The values in the table are not measured but calculated: volume per atom, density, maximum zone-centre phonon frequency without LO shift and band gap for 6 crystals with the zinc-blende structure, obtained with TPSS in VASP.

```
crystal,volume per atom (Å³),density (g/cm³),"max. phonon at Γ, no LO shift (cm⁻¹)",band gap (eV)
HgS,27.1,7.12,151.72,0.000
InAs,29.3,5.38,200.31,0.000
GaSb,29.4,5.41,210.06,0.000
BAs,13.9,5.12,682.55,1.188
CdS,26.1,4.59,219.38,1.236
AlAs,23.2,3.64,348.58,1.540
```

Of the crystals in the table, GaSb has the largest volume per atom, 29.4 Å³, and BAs the smallest, 13.9 Å³. Crystals with a higher maximum zone-centre phonon frequency without LO shift mostly have a smaller volume per atom. Not every pair follows this. Although GaSb has a higher maximum zone-centre phonon frequency without LO shift than HgS (210.06 cm⁻¹ against 151.72 cm⁻¹), its volume per atom is larger (29.4 Å³ against 27.1 Å³). The 3 crystals that contain arsenic have a mean volume per atom of 22.1 Å³. The others have a mean of 27.5 Å³.